Data for crystals of space group Cm that contain phosphorus: calculated electronic permittivity, lattice parameter c, mean nearest-neighbour distance and Poisson's ratio

The table below lists the electronic permittivity, lattice parameter c, mean nearest-neighbour distance and Poisson's ratio of 6 crystals of space group Cm that contain phosphorus. All values were calculated with PBE in VASP 6.6.1.

\begin{tabular}{lrrrr}
\hline
crystal & electronic relative permittivity & c (Å) & mean nearest-neighbour distance (Å) & Poisson's ratio \\
\hline
Al8AsP7 & 8.3 & 6.78 & 2.388 & 0.260 \\
Al4AsP3 & 8.5 & 6.81 & 2.392 & 0.259 \\
Al3Ga2InP6 & 9.4 & 6.82 & 2.393 & 0.253 \\
Al2AsP & 8.8 & 6.88 & 2.409 & 0.258 \\
Al5GaAs4P2 & 9.6 & 6.93 & 2.426 & 0.252 \\
Al4As3P & 9.2 & 6.95 & 2.434 & 0.255 \\
\hline
\end{tabular}

Of the crystals listed, Al5GaAs4P2 has the highest electronic permittivity, at 9.6, and Al8AsP7 has the lowest electronic permittivity, at 8.3. The ordering by the electronic permittivity is the exact reverse of the ordering by the Poisson's ratio in this table.